**Calculated ionisation energy, minimum direct gap and surface energy of films that contain cadmium**

The table covers 10 films that contain cadmium. Its columns give the ionisation energy, minimum direct gap and surface energy, as calculated with PBEsol in the unnamed plane-wave code.

\begin{tabular}{lrrrrr}
\hline
crystal & crystal structure & film & ionisation energy (eV) & minimum direct gap (eV) & surface energy (J/m²) \\
\hline
Cd2SeS(110) & I-42d & 6.3 Å & 5.74 & 1.61 & 0.412 \\
Zn2CdHg2Te5(010) & Imm2 & 4.5 Å & 5.07 & 1.50 & 0.205 \\
CdHgS2(100) & Pna2\_1 & 7.2 Å & 5.73 & 1.11 & 0.283 \\
Be4CdSe2S3(11-20) & R3m & 3.6 Å & 6.36 & 3.21 & 0.354 \\
CdPbSeS(11-20) & R3m & 10.4 Å & 5.21 & 1.75 & 0.288 \\
Be2CdHgS4(11-20) & P3m1 & 3.7 Å & 6.10 & 2.40 & 0.174 \\
Mg2Zn3CdO6(10-10) & P31m & 5.0 Å & 5.81 & 1.86 & 1.214 \\
Cd5TeSeS3(11-20) & R3m & 6.4 Å & 5.64 & 1.57 & 0.360 \\
Cd4TeS3(11-20) & R-3m & 3.9 Å & 5.24 & 1.07 & 0.401 \\
Cd2H2BrClO2(11-20) & P3m1 & 5.5 Å & 6.88 & 2.66 & 0.352 \\
\hline
\end{tabular}

Most crystals with a larger minimum direct gap also show a higher ionisation energy. CdPbSeS(11-20) and CdHgS2(100) are an exception. CdPbSeS(11-20) has the larger minimum direct gap (1.75 eV against 1.11 eV). Yet its ionisation energy is lower, at 5.21 eV against 5.73 eV. An additional exception involves Zn2CdHg2Te5(010) and Cd4TeS3(11-20). Zn2CdHg2Te5(010) has a larger minimum direct gap, with 1.50 eV against 1.07 eV for Cd4TeS3(11-20). Its ionisation energy of 5.07 eV is nevertheless lower than the 5.24 eV of Cd4TeS3(11-20).